Here are 12 crystals that contain tin. The columns show minimum direct gaps. These are calculated values. The method is LDA, and the program is SIESTA. These calculations used fixed structures. They had been relaxed earlier with PBE. The mean atomic mass is not a calculated result. It follows from the formula.

```
crystal,minimum direct gap (eV),mean atomic mass (u)
SnSiO4 (F-43m),2.564,35.1
Hf3SnO8 (Pmm2),2.467,65.2
CaSnO3 (Pnma),2.194,41.4
SnCO4 (Cc),1.671,32.5
Si5GeSnC5 (P3),1.802,32.7
Sn5Te2SeS2 (I4mm),0.322,99.2
Rb2SnF6 (P-3m1),4.935,44.8
HgSnPb4Te6 (P-3m1),0.664,159.5
Sr3ZrSn2O9 (P-3m1),2.753,49.0
Si4SnC5 (I-4m2),1.165,29.1
SnSiO4 (P-42_1m),1.460,35.1
Mg3ZrSn2O9 (P-3m1),1.477,36.4
```

Rb2SnF6 has the largest minimum direct gap in the table, at 4.935 eV. Sn5Te2SeS2 has the smallest, at 0.322 eV. Sort the crystals by mean atomic mass. The minimum direct gap then shows no clear order. Calculations like these leave one question open. Can each crystal actually be made? They do not say, and some crystals here are only predicted.